## Computed maximum gap near the Fermi level and change in volume per atom of selected point defects in crystals that contain antimony

The following 11 point defects in crystals that contain antimony were calculated with LDA, using CP2K 2026.2. For each crystal the table shows the maximum gap near the Fermi level and change in volume per atom.

```
crystal,crystal structure,defect,max. gap near the Fermi level (eV),change in volume (%)
Cs2AgSbBr6,Fm-3m,"S-doped, cell of 30 atoms",0.5,-2.2
Al7Sb6As,R3m,3.57% Zn,0.5,-0.2
ScGe2SbTe5,P3m1,12.5% Tl,0.3,1.1
Al5InSb6,Pm,"Ge-doped, cell of 24 atoms",0.9,-1.9
Ge2Sb2Te5,P-3m1,20% Br,0.5,-0.3
Al2SbAs,R3m,"Te-doped, cell of 28 atoms",0.7,0.0
AlSb,zinc blende,"Ga-doped, cell of 54 atoms",1.1,-0.1
Al6SbAs4P,C222,25% Te,0.8,3.9
GeSb2Te2Se2,R3m,"S-doped, cell of 28 atoms",0.3,-0.6
InAlSb2,R3m,"Ge-doped, −1% biaxial strain in the (0001) plane, cell of 28 atoms",0.3,0.2
Al5GaSb6,Cm,8.33% Te,0.9,0.8
```

Looking at the change in volume per atom column, the largest value is 3.9 % for Al6SbAs4P with 25% Te and the smallest is −2.2 % for S-doped Cs2AgSbBr6. Sorting the table by maximum gap near the Fermi level does not bring the change in volume per atom into any recognizable order.